Using VASP with PBEsol, product of resistivity and mean free path, maximum zone-centre phonon frequency without LO shift and Fermi velocity were calculated for 10 crystals that contain silver. The table gives the results. Mean atomic mass follows from the chemical formula alone and is given for comparison.

| crystal | structure | resistivity × mean free path (×10⁻¹⁶ Ω m²) | max. phonon at Γ, no LO shift (cm⁻¹) | mean atomic mass (u) | mean Fermi velocity (×10⁵ m/s) |
|---|---|---|---|---|---|
| AlAg3 | Cu3Au type | 8.6 | 206.22 | 87.65 | 12.056 |
| Ag3Pd | I4/mmm | 9.9 | 193.25 | 107.51 | 9.853 |
| AgMo | Pmma | 8.3 | 206.69 | 101.91 | 3.870 |
| AgMo | Cmme | 8.6 | 220.67 | 101.91 | 5.638 |
| Cu2AgRh | P3m1 | 7.7 | 249.28 | 84.47 | 4.321 |
| AgPt2Ru | P3m1 | 7.5 | 221.20 | 149.78 | 3.238 |
| In2CuAg | P3m1 | 9.2 | 193.87 | 100.26 | 9.145 |
| InAg2Au | P-3m1 | 9.5 | 168.35 | 131.88 | 10.405 |
| AgW2 | Fmmm | 7.8 | 182.39 | 158.52 | 5.175 |
| AgPd | WC type | 8.8 | 205.44 | 107.15 | 6.797 |

The product of resistivity and mean free path ranges from 7.5 ×10⁻¹⁶ Ω m² for AgPt2Ru to 9.9 ×10⁻¹⁶ Ω m² for Ag3Pd. In general, product of resistivity and mean free path and Fermi velocity go up together here, with a few departures. Not every pair fits. In2CuAg has 9.2 ×10⁻¹⁶ Ω m² for the product of resistivity and mean free path and AlAg3 has 8.6 ×10⁻¹⁶ Ω m², but the Fermi velocity of In2CuAg (9.145 ×10⁵ m/s) is lower than that of AlAg3 (12.056 ×10⁵ m/s).